Here we collect the mean nearest-neighbour distance and density of states near the Fermi level of 13 crystals of two elements. The values come from calculations with r2SCAN+SOC, run in the unnamed code. The mean atomic mass is set by the formula of each crystal. The calculations do not affect it.

```
crystal    structure  mean nearest-neighbour distance (Å)  DOS within 0.2 eV of the Fermi level (states/eV per atom)  mean atomic mass (u)
Pt3Ir         P4/mmm                                 2.74                                                        1.5                 194.4
Si5Pb3          Pmm2                                 2.50                                                        0.2                  95.3
NbMo            R-3m                                 2.73                                                        0.9                  94.4
Ti2Ta           Cmcm                                 2.77                                                        1.2                  92.2
Nb2V          I4/mmm                                 2.74                                                        1.5                  78.9
Cu3Sn           Pmmn                                 2.61                                                        0.3                  77.3
IrB2        P6_3/mmc                                 2.03                                                        0.4                  71.3
OsB2        P6_3/mmc                                 1.98                                                        0.3                  70.6
AlRu       CsCl type                                 2.58                                                        0.7                  64.0
YAl2     cubic Laves                                 2.94                                                        0.6                  47.6
V5Si            Cmmm                                 2.54                                                        0.8                  47.1
RuO2          rutile                                 1.94                                                        0.5                  44.4
YC2           I4/mmm                                 1.68                                                        0.2                  37.6
```

The mean nearest-neighbour distance tends to follow the density of states near the Fermi level. When the density of states near the Fermi level is higher, the mean nearest-neighbour distance is mostly larger. NbMo and YAl2 go against this trend. NbMo has the higher density of states near the Fermi level of the two, 0.9 states/eV per atom against 0.6 states/eV per atom. Yet its mean nearest-neighbour distance is smaller: 2.73 Å against 2.94 Å.